### Crystals of three elements: maximum atomic spin moment and mean nearest-neighbour distance

The following table reports calculated maximum atomic spin moment and mean nearest-neighbour distance for 6 crystals of three elements. The calculations were made with r2SCAN, and VASP was used throughout. The mean atomic mass is not a result of the calculations. It follows directly from the chemical formula.

| crystal | max. spin moment of an atom (μB) | mean atomic mass (u) | mean nearest-neighbour distance (Å) |
|---|---|---|---|
| LaNi4Cu (P-6m2) | 0.3 | 72.87 | 2.5141 |
| K3MoBr6 (Fm-3m) | 2.5 | 69.27 | 2.9203 |
| Rb4MoS4 (P-43m) | 1.5 | 62.90 | 2.7830 |
| TiV3Co8 (P-4m2) | 1.6 | 56.01 | 2.4501 |
| NbVO4 (P-42_1m) | 1.8 | 34.64 | 1.9623 |
| RbV2O5 (Pmmn) | 0.6 | 33.42 | 1.8803 |

- Of the crystals in the table, K3MoBr6 has the largest mean nearest-neighbour distance, at 2.9203 Å, and RbV2O5 the smallest, at 1.8803 Å.
- The mean atomic mass generally increases with the mean nearest-neighbour distance. Where the mean nearest-neighbour distance is larger, the mean atomic mass is for the most part higher too.
- Compare K3MoBr6 and LaNi4Cu: the mean nearest-neighbour distance is larger for K3MoBr6 (2.9203 Å against 2.5141 Å), whereas the mean atomic mass of K3MoBr6 is lower (69.27 u against 72.87 u). This does not follow the tendency.